# Calculated maximum atomic spin moments of crystals of four elements

Below, the maximum atomic spin moments are listed for 7 crystals of four elements. These values were obtained from calculations with LDA in VASP. Before these calculations, the structures were relaxed with PBEsol. No calculation was needed for the mean atomic mass, since it follows from the formula.

```
crystal              mean atomic mass (u)  max. spin moment of an atom (μB)
MnFeNiO4 (Imma)                        33                              3.20
MnFe4B2P (I4/mcm)                      41                              1.65
La2AlRuO6 (I4/m)                       50                              0.69
LaLuFe2O6 (R32)                        52                              2.22
BaSrRu2O6 (Imm2)                       52                              0.89
Sr2TaRuO6 (P4/mmm)                     55                              0.55
MnFeNi2Pt4 (I4/mmm)                   126                              3.30
```

The maximum atomic spin moment ranges from 0.55 μB for Sr2TaRuO6 to 3.30 μB for MnFeNi2Pt4. No clear relation between the mean atomic mass and the maximum atomic spin moment can be seen in this table. For the 3 crystals that contain ruthenium, the mean maximum atomic spin moment is 0.71 μB. For the remaining ones, it is 2.59 μB.